The table below covers 11 crystals of two elements. Its columns give the longitudinal speed of sound, transverse speed of sound and Young's modulus. None of these values was measured. They come from PET-OMat-S calculations in UPET. The mean atomic mass is not a calculated result. It follows from the formula.

| crystal | structure | longitudinal speed of sound (km/s) | transverse speed of sound (km/s) | mean atomic mass (u) | Young's modulus (GPa) |
|---|---|---|---|---|---|
| CoCu2 | fluorite | 4.1 | 1.22 | 62.0 | 32 |
| CaHg | CsCl type | 2.8 | 1.59 | 120.3 | 47 |
| NiAs2 | fluorite | 4.9 | 2.18 | 69.5 | 89 |
| CoN | zinc blende | 6.7 | 2.27 | 36.5 | 94 |
| PtSn | NiAs type | 3.7 | 1.76 | 156.9 | 105 |
| Nb7Ru | I4/mmm | 5.2 | 2.10 | 93.9 | 109 |
| CoCu8 | I4/mmm | 4.9 | 2.43 | 63.0 | 142 |
| AgW3 | Immm | 4.5 | 2.11 | 164.8 | 201 |
| Co9Pd | Amm2 | 5.4 | 3.02 | 63.7 | 217 |
| Co7Ni | Fm-3m | 5.8 | 3.29 | 58.9 | 246 |
| ZrN | rock salt | 7.6 | 4.23 | 52.6 | 328 |

Of all crystals here, ZrN has the highest Young's modulus: 328 GPa. CoCu2 has the lowest Young's modulus: 32 GPa. In most cases a higher Young's modulus goes with a higher transverse speed of sound. Compare PtSn with NiAs2. The Young's modulus is 105 GPa for PtSn and 89 GPa for NiAs2. By the tendency, you would expect the opposite of what we find: the transverse speed of sound of PtSn is lower, 1.76 km/s against 2.18 km/s.